Here we look at 9 crystals of space group Cmcm. Their mean nearest-neighbour distance, band gap, density and density of states near the Fermi level were calculated with PBEsol in ABINIT 10.8.3 and are given in the table.

| crystal | mean nearest-neighbour distance (Å) | band gap (eV) | density (g/cm³) | DOS within 0.2 eV of the Fermi level (states/eV per atom) |
|---|---|---|---|---|
| AlWB | 2.161 | 0.0 | 10.7 | 0.204 |
| ZrSi2 | 2.566 | 0.0 | 5.0 | 0.222 |
| HfSi2 | 2.553 | 0.0 | 8.2 | 0.226 |
| AlMoB | 2.151 | 0.0 | 6.4 | 0.234 |
| SrPd | 2.937 | 0.0 | 6.2 | 0.267 |
| CaSi | 2.738 | 0.0 | 2.5 | 0.464 |
| VAlB | 2.087 | 0.0 | 4.5 | 0.621 |
| ZrNi | 2.616 | 0.0 | 7.7 | 0.700 |
| LaPd | 3.003 | 0.0 | 8.3 | 0.755 |

We see no clear link between the density and the density of states near the Fermi level among these crystals. If we split the table, the 3 crystals that contain silicon come to a mean density of 5.2 g/cm³, compared with 7.3 g/cm³ for the others. Band gaps calculated with PBEsol are usually smaller than measured ones.